# Calculated density and mean nearest-neighbour distance for crystals of two elements

Using MACE 0.3.16 with MACE-MPA-0, the density and mean nearest-neighbour distance were calculated for 13 crystals of two elements. The table shows the results. Unlike the other columns, the mean atomic mass is not calculated but taken from the formula.

| crystal | structure | density (g/cm³) | mean nearest-neighbour distance (Å) | mean atomic mass (u) |
|---|---|---|---|---|
| Re3Pb | P4mm | 17.88 | 2.646 | 191.46 |
| HfPd3 | Cu3Au type | 12.83 | 2.834 | 124.44 |
| IrMo2 | fluorite | 11.90 | 2.591 | 128.04 |
| CoRu2 | CdI2 type | 11.00 | 2.622 | 87.02 |
| TaGa3 | I4/mmm | 10.33 | 2.676 | 97.53 |
| InAg | WC type | 8.72 | 2.979 | 111.34 |
| NiSb | NiAs type | 8.44 | 2.611 | 90.23 |
| AlRh | CsCl type | 7.98 | 2.599 | 64.95 |
| ZrFe2 | cubic Laves | 7.64 | 2.643 | 67.64 |
| Al3Ni5 | Cmmm | 6.67 | 2.445 | 46.80 |
| Cr2C | CdI2 type | 6.60 | 1.949 | 38.67 |
| AlCu | P3m1 | 5.44 | 2.556 | 45.26 |
| CaSi | Cmcm | 2.40 | 2.766 | 34.08 |

On the whole, the density is higher where the mean atomic mass is higher. The tendency does not hold for InAg and CoRu2: InAg has the higher mean atomic mass, 111.34 u against 87.02 u, but a lower density, 8.72 g/cm³ against 11.00 g/cm³. Although the atoms of InAg are heavier, InAg is less dense than CoRu2 because they take up more room, 21.2 Å³ per atom against 13.1 Å³. Density is mean atomic mass divided by volume per atom, so the extra volume outweighs the extra mass. At the top of the range of density is Re3Pb with 17.88 g/cm³. At the bottom is CaSi with 2.40 g/cm³.